Table of minimum direct gap, ionisation energy and electron affinity for films that contain arsenic

Calculations with LAK in VASP 6.6.1 give the minimum direct gap, ionisation energy and electron affinity for each of the 10 films that contain arsenic in the table. All crystal structures had first been relaxed with LDA, and the calculations start from these.

| crystal | crystal structure | film | minimum direct gap (eV) | ionisation energy (eV) | electron affinity (eV) |
|---|---|---|---|---|---|
| AlBAs2(11-20) | R3m | 5.5 Å | 0.78 | 4.4 | 3.66 |
| Zn2Ge2BiAs3(110) | – | 8 Å, Bi at the surface | 0.80 | 4.4 | 4.15 |
| Al4SbAs3(10-10) | – | 14 Å, Sb at the surface | 1.36 | 4.5 | 3.48 |
| Al2InSb2As(100) | I-4m2 | 8.6 Å | 1.19 | 4.9 | 3.91 |
| Al4As3N(10-10) | – | 14 Å, N at the surface | 1.71 | 4.9 | 3.21 |
| GaIn2As3(100) | I-4m2 | 8.3 Å | 1.41 | 5.1 | 3.78 |
| ZnGeAs2(110) | – | 8 Å, As at the surface | 1.17 | 5.1 | 4.52 |
| AlIn2As2P(010) | Cm | 8.3 Å | 1.93 | 5.5 | 3.81 |
| AlAs(10-10) | wurtzite | 13.8 Å | 2.32 | 5.6 | 3.60 |
| Al4As3P(10-10) | – | 14 Å, P at the surface | 2.44 | 5.8 | 3.64 |

Of the crystals in the table, Al4As3P(10-10) has the largest minimum direct gap (2.44 eV) and AlBAs2(11-20) has the smallest minimum direct gap (0.78 eV). Crystals with a larger minimum direct gap tend to have a higher ionisation energy as well, though not without exception. An exception can be seen in Al4SbAs3(10-10) and ZnGeAs2(110). With a minimum direct gap of 1.36 eV against 1.17 eV, Al4SbAs3(10-10) has the larger minimum direct gap, and still its ionisation energy is lower: 4.5 eV against 5.1 eV for ZnGeAs2(110). Averaged over the 7 crystals that contain aluminium, the minimum direct gap comes to 1.68 eV, compared with 1.13 eV for the rest.